Results for crystals that contain aluminium: densities

Calculations with SevenNet-l3i5 in SevenNet yield the densities of 19 crystals that contain aluminium, which the table collects. The mean atomic mass is not a result of the calculations but follows directly from the formula.

```
crystal,mean atomic mass (u),density (g/cm³)
ScAl3O6 (P-3m1),22.19,3.698
AlGaInN3 (P2_1),42.26,5.573
Al7Co4Ir (Pmmm),51.40,5.731
Ga3AlAs4 (Pmm2),66.98,4.670
CsAlSiO4 (P1),36.00,3.528
AlBiO4 (P3_221),49.99,5.076
AlGa2N3 (Cm),34.74,5.079
SrAl2B2O7 (R32),22.93,2.658
CeAlGe (I4_1md),79.91,5.937
Al4Cd (R-3m),44.07,3.987
Zn2Al3InO8 (Cm),32.47,4.982
AlTlF4 (P4/mmm),51.23,5.756
YAl2GaO6 (R32),30.86,4.813
Hf2Al3C4 (P6_3/mmc),54.00,7.555
Al2FeRuO6 (C2/m),30.69,4.068
AlInCdTe4 (I-4),109.23,5.127
AlPO4 (P3_221),20.33,2.449
BaTiAl2O6 (R32),33.52,5.033
ScAlN2 (Pmc2_1),24.99,3.349
```

Of the crystals in the table, Hf2Al3C4 has the highest density, 7.555 g/cm³, and AlPO4 the lowest density, 2.449 g/cm³. The density and the mean atomic mass mostly rise together: crystals with a higher density usually show a higher mean atomic mass.

The tendency does not hold for AlGaInN3 and Ga3AlAs4. Although AlGaInN3 has a higher density (5.573 g/cm³, compared with 4.670 g/cm³), its mean atomic mass is lower: 42.26 u against 66.98 u. Although the atoms of Ga3AlAs4 are heavier, it is the less dense of the two because they take up more room: 23.814 Å³ per atom against 12.590 Å³ for AlGaInN3. Among the crystals, 9 contain oxygen. Their densities average 4.034 g/cm³, those of the others 5.276 g/cm³.